**The volume per atom and density of crystals that contain zirconium**

We calculate the volume per atom and density of 17 crystals that contain zirconium with PBE, using the unnamed plane-wave code, and collect the values in the table below.

```
crystal             volume per atom (Å³)  density (g/cm³)
ZrH5 (F-43m)                         6.1             4.36
Zr3AlN4 (I4/mmm)                    11.5             6.46
Zr3TiB4 (P-6m2)                     12.9             5.85
Zr3ZnN2 (P-62m)                     15.9             6.38
BaZrO3 (Immm)                       16.9             5.42
Zr2C (P4_2/mnm)                     17.2             6.27
Mg3ZrN (Pm-3m)                      17.6             3.37
ZrSi2 (I-4m2)                       19.4             4.21
MgZr2O2 (P6/mmm)                    19.7             4.03
Zr3C2 (P4/mmm)                      20.7             4.77
Zr7B (P-3m1)                        21.7             6.22
ZrNbGe2 (P6mm)                      24.2             5.66
YZr2 (cubic Laves)                  26.6             5.65
Mg2Zr3 (Pm-3m)                      26.7             4.01
ZrSnI (P4/nmm)                      28.0             6.66
LaZr (P4/mmm)                       28.6             6.69
Na3ZrHf (Pm-3m)                     31.1             3.62
```

We find no clear connection between the density and the volume per atom of these crystals. The relation used here is simple: density is mean atomic mass over volume per atom, and the factor 1.6605 converts u per Å³ into g/cm³.